For 15 crystals of space group R-3m, we calculated the longitudinal speed of sound, elastic constant C11 and elastic constant C44 with MACE-MPA-0, using MACE, and collect the results here. Mean atomic mass is set by the formula alone and is not a calculated quantity.

```
crystal	longitudinal speed of sound (km/s)	C11 (GPa)	C44 (GPa)	mean atomic mass (u)
CdCN2	5.12	102	17.1	38.11
MnCdTe2	3.30	70	18.9	105.64
ScGaCu2O4	6.12	185	25.7	38.22
Mo3Sb2	3.84	134	29.4	106.27
Ni3RuSi8	6.41	194	40.3	41.82
Eu2TeO	3.33	75	41.0	111.88
LiTiO2	6.93	216	41.4	21.70
LaMgPO	5.94	138	58.2	52.55
Zn2Al3GaO8	7.94	326	76.6	29.24
Hf5Si4N	4.58	181	104.6	101.88
Sc4InN5	8.30	391	110.0	36.47
Sc4GaN5	8.88	404	116.2	31.96
Hf4MoN5	5.74	420	139.7	87.99
Sc4AlN5	9.85	424	141.1	27.68
Zr2HfNbO8	7.12	368	154.8	48.49
```

In this set, the elastic constant C44 is highest for Zr2HfNbO8 (154.8 GPa) and lowest for CdCN2 (17.1 GPa). Broadly, a higher elastic constant C11 goes with a higher elastic constant C44 in this set. Despite an elastic constant C11 of 185 GPa, higher than the 75 GPa of Eu2TeO, ScGaCu2O4 has an elastic constant C44 of 25.7 GPa, which is lower than the 41.0 GPa of Eu2TeO. Down the group, the elastic constant C44 falls at every step: Sc4AlN5 141.1 GPa, Sc4GaN5 116.2 GPa, Sc4InN5 110.0 GPa. Taken as a group, the 3 crystals that contain hafnium have a mean elastic constant C44 of 133.0 GPa, while the others have one of 59.7 GPa.